For 17 crystals that contain silicon, we calculated the density, band gap and mean nearest-neighbour distance with PBE+D3 in CP2K 2026.2, and the results are collected below. The mean atomic mass depends only on the formula, so it is not an outcome of the calculations.

```
crystal             mean atomic mass (u)  density (g/cm³)  band gap (eV)  mean nearest-neighbour distance (Å)
Si2Ge3Pb2C (Pm)                     87.6              6.2          0.000                               2.2700
Zn4SiSnO8 (F-43m)                   38.3              5.8          1.261                               1.8990
SnGeSiC (Pmm2)                      57.9              5.2          0.000                               2.1303
SiPbP2 (P3m1)                       74.3              4.7          0.227                               2.3606
Si3GeO8 (P2/m)                      23.7              4.7          3.435                               1.7985
SiGe3 (P3m1)                        61.5              4.5          0.000                               2.4407
SiSn (zinc blende)                  73.4              4.4          0.508                               2.6290
SiO2 (rutile)                       20.0              4.2          5.032                               1.7727
ZnSiAsP (P3m1)                      49.8              4.0          0.000                               2.2877
Si5Sn2C (Cmm2)                      48.7              3.9          0.000                               2.2231
Si3GeC2 (Cm)                        30.2              3.8          0.000                               1.9825
SiSe2 (C2)                          62.0              3.3          1.230                               2.3086
SiGeO4 (Pc)                         27.5              3.1          4.462                               1.6578
MgSiN2 (I-42d)                      20.1              3.1          3.653                               1.8457
SiCO4 (P2_1)                        17.3              2.9          5.851                               1.4622
Si2N2O (Cmc2_1)                     20.0              2.8          5.763                               1.6742
CaSi6 (Cmcm)                        29.8              2.7          0.000                               2.4644
```

The mean nearest-neighbour distance is largest for SiSn and smallest for SiCO4, at 2.6290 Å and 1.4622 Å respectively. There is a general tendency here: where the mean nearest-neighbour distance is larger, the mean atomic mass is usually higher as well. One exception is CaSi6 against Si2Ge3Pb2C: CaSi6 has the larger mean nearest-neighbour distance (2.4644 Å against 2.2700 Å), yet its mean atomic mass is lower, at 29.8 u compared with 87.6 u. SiGe3 and CaSi6 have almost the same mean nearest-neighbour distance (2.4407 Å and 2.4644 Å), but their mean atomic mass differs clearly: 61.5 u against 29.8 u.